All values in this table were calculated with revPBE+D3(BJ), using CP2K. It covers the minimum direct gap and ionisation energy of 7 films that contain oxygen. All calculations used structures previously relaxed at the PBEsol level.

| crystal | crystal structure | film | minimum direct gap (eV) | ionisation energy (eV) |
|---|---|---|---|---|
| MgZnO2(010) | Pmc2_1 | 5.6 Å | 2.15 | 5.30 |
| La2AlGaO6(100) | I4/m | 5.4 Å | 3.59 | 5.63 |
| Al2O3(0001) | R-3c | 13.0 Å | 5.06 | 6.59 |
| K2HgO2(100) | I4/mmm | 5.8 Å | 0.49 | 2.87 |
| GeTe2O6(010) | P2_1/c | 13.8 Å | 2.53 | 6.59 |
| LaLuCO(11-20) | R3m | 5.3 Å | 0.37 | 2.34 |
| SiO2(0001) | P3_221 | 9.1 Å | 3.89 | 8.24 |

The upper end of the minimum direct gap range was 5.06 eV, for Al2O3(0001). The lower end was 0.37 eV, for LaLuCO(11-20). A larger minimum direct gap mostly went together with a higher ionisation energy. The trend did not hold for La2AlGaO6(100) compared with GeTe2O6(010). Although La2AlGaO6(100) had the larger minimum direct gap (3.59 eV versus 2.53 eV), its ionisation energy (5.63 eV) was lower than that of GeTe2O6(010) (6.59 eV).